The table below lists the density of states near the Fermi level and volume per atom of 16 crystals of space group I4/mmm, calculated with r2SCAN in GPAW 26.7.0. Note on the columns: the mean atomic mass is obtained from the formula, not from the calculations.

| crystal | mean atomic mass (u) | DOS within 0.2 eV of the Fermi level (states/eV per atom) | volume per atom (Å³) |
|---|---|---|---|
| Mn2Al | 45.6 | 0.895 | 11.36 |
| Cr2In | 72.9 | 0.781 | 14.36 |
| BaCo2As2 | 81.0 | 0.549 | 19.83 |
| SrPd2Ge2 | 89.1 | 0.524 | 19.96 |
| Ta2Nb2CN3 | 75.2 | 0.454 | 10.80 |
| HfCo2Si2 | 70.5 | 0.425 | 13.16 |
| Ga3SbS4 | 57.4 | 0.420 | 19.67 |
| LaNi2P2 | 63.6 | 0.392 | 15.49 |
| SrPd2As2 | 90.1 | 0.381 | 19.99 |
| Nb4N3 | 59.1 | 0.361 | 11.85 |
| BaRu2As2 | 97.9 | 0.345 | 21.61 |
| TiMn2Ga5 | 63.3 | 0.307 | 14.56 |
| Co2PtSi6 | 53.5 | 0.263 | 13.61 |
| ZrAl3 | 43.0 | 0.249 | 17.22 |
| SrAl4 | 39.1 | 0.229 | 22.26 |
| HgPb2H6 | 69.0 | 0.152 | 12.56 |

Plotting the volume per atom against the mean atomic mass for these entries gives no recognizable trend. Of all entries, SrAl4 has the largest volume per atom (22.26 Å³) and Ta2Nb2CN3 the smallest (10.80 Å³). Of the crystals in the table, 3 contain strontium. Their mean volume per atom is 20.74 Å³, against 15.08 Å³ for the others.